Table contents: band gap and effective electron mass of 13 crystals of space group I4/mmm, from PBEsol calculations performed with CP2K. Geometries were taken from a preceding r2SCAN relaxation.

```
crystal        band gap (eV)  electron mass (mₑ)
Cs2InAgCl2F4           1.972                0.44
BaSr2Hf4PbO12          3.622                0.75
Ca4As2O                1.094                0.26
Sr2Ca2As2O             1.142                0.29
Cs2TeI4Cl2             1.383                0.37
KNaLa2Sn4O12           1.347                0.19
Sr4As2O                1.056                0.23
SrTa2Bi2O9             2.154                0.42
KAgO                   1.483                0.56
Li2Ta2CdO7             1.837                0.63
Cs2InAgCl4F2           1.203                0.34
La2MgO4                2.295                0.47
MgSc2O4                2.426                0.79
```

The effective electron mass ranges from 0.19 mₑ for KNaLa2Sn4O12 to 0.79 mₑ for MgSc2O4. The data show a general trend of band gap rising with effective electron mass. KAgO deviates from this trend: its effective electron mass (0.56 mₑ) exceeds that of SrTa2Bi2O9 (0.42 mₑ), yet its band gap (1.483 eV) is smaller than that of SrTa2Bi2O9 (2.154 eV). The 3 crystals that contain arsenic have a mean effective electron mass of 0.26 mₑ, against 0.50 mₑ for the remainder.